For 16 phosphorus-doped crystals, the table gives the substitution energy and change in volume per atom as calculated with PBEsol in the unnamed code.

<table>
<tr><th>crystal</th><th>crystal structure</th><th>defect</th><th>substitution energy (eV)</th><th>change in volume (%)</th></tr>
<tr><td>La2CuO4</td><td>I4/mmm</td><td>P-doped, cell of 35 atoms</td><td>6.284</td><td>3.61</td></tr>
<tr><td>ZnO</td><td>rock salt</td><td>P-doped, cell of 54 atoms</td><td>5.433</td><td>2.64</td></tr>
<tr><td>SiGeO4</td><td>C222_1</td><td>P-doped, cell of 24 atoms</td><td>5.255</td><td>5.80</td></tr>
<tr><td>Mg3Nb6O11</td><td>P-3m1</td><td>P-doped, cell of 40 atoms</td><td>5.203</td><td>2.84</td></tr>
<tr><td>TaNbN2</td><td>P-6</td><td>P-doped, cell of 36 atoms</td><td>3.954</td><td>2.96</td></tr>
<tr><td>InAlN2</td><td>Cm</td><td>P-doped, cell of 32 atoms</td><td>2.099</td><td>3.74</td></tr>
<tr><td>MgHgTeSe</td><td>R3m</td><td>P-doped, cell of 28 atoms</td><td>1.774</td><td>−1.31</td></tr>
<tr><td>Ta2NbC3</td><td>Immm</td><td>P-doped, cell of 30 atoms</td><td>1.580</td><td>2.99</td></tr>
<tr><td>PaSO</td><td>half-Heusler</td><td>P-doped, cell of 24 atoms</td><td>1.453</td><td>0.39</td></tr>
<tr><td>Sn2Pb5Se3S4</td><td>C2</td><td>P-doped, cell of 28 atoms</td><td>1.309</td><td>−0.67</td></tr>
<tr><td>ZrZnN2</td><td>P3m1</td><td>P-doped, cell of 36 atoms</td><td>1.291</td><td>2.61</td></tr>
<tr><td>Si3Ge4</td><td>Imm2</td><td>P-doped, cell of 28 atoms</td><td>0.444</td><td>−0.31</td></tr>
<tr><td>InSb</td><td>Cmcm</td><td>P-doped, cell of 24 atoms</td><td>0.281</td><td>−1.78</td></tr>
<tr><td>Si3Ge</td><td>P-4m2</td><td>P-doped, cell of 32 atoms</td><td>0.245</td><td>−0.84</td></tr>
<tr><td>HfSiC2</td><td>Cm</td><td>P-doped, cell of 32 atoms</td><td>−0.305</td><td>0.03</td></tr>
<tr><td>AlSb</td><td>zinc blende</td><td>P-doped, cell of 32 atoms</td><td>−0.602</td><td>−2.20</td></tr>
</table>

Where the substitution energy is higher, the change in volume per atom is usually larger too. P-doped ZnO and P-doped InAlN2 are an exception. With 5.433 eV against 2.099 eV, P-doped ZnO has the higher substitution energy, yet its change in volume per atom of 2.64 % is smaller than the 3.74 % of P-doped InAlN2. All defects are neutral. Their energies refer to atoms exchanged with the pure elements.